Calculated elastic constant C13 and bulk modulus of crystals that contain gallium

For 10 crystals that contain gallium, the elastic constant C13 and bulk modulus given here were calculated with SevenNet-0+D3(BJ), using SevenNet 0.13.0. No calculation enters the mean atomic mass, which is determined by the formula of each crystal.

| crystal | structure | mean atomic mass (u) | C13 (GPa) | bulk modulus (GPa) |
|---|---|---|---|---|
| Ga2TeSe | P-6m2 | 86.50 | 11 | 27 |
| Mg2GaAgSe4 | I-42m | 67.76 | 45 | 51 |
| ZnGa2SiAs4 | I-42m | 66.57 | 53 | 64 |
| AlGa4As5 | R3m | 68.05 | 43 | 66 |
| AlGaIn2S6 | P-6m2 | 51.87 | 58 | 77 |
| AlGaBi2O6 | P-6m2 | 61.07 | 150 | 162 |
| Ga5In2N7 | I-4m2 | 48.31 | 138 | 165 |
| YAl2GaN4 | P-42m | 33.58 | 140 | 165 |
| ScAlGa2O6 | R3 | 30.74 | 124 | 202 |
| AlGaWO6 | P-42_1m | 41.84 | 145 | 206 |

Of all entries, the bulk modulus is highest for AlGaWO6 and lowest for Ga2TeSe, the values being 206 GPa and 27 GPa respectively. A tendency can be seen for the bulk modulus to be lower in those crystals whose mean atomic mass is higher. AlGa4As5 and Mg2GaAgSe4 illustrate that the relation is not strict: AlGa4As5 has the higher mean atomic mass of the two (68.05 u against 67.76 u), yet the higher bulk modulus (66 GPa against 51 GPa).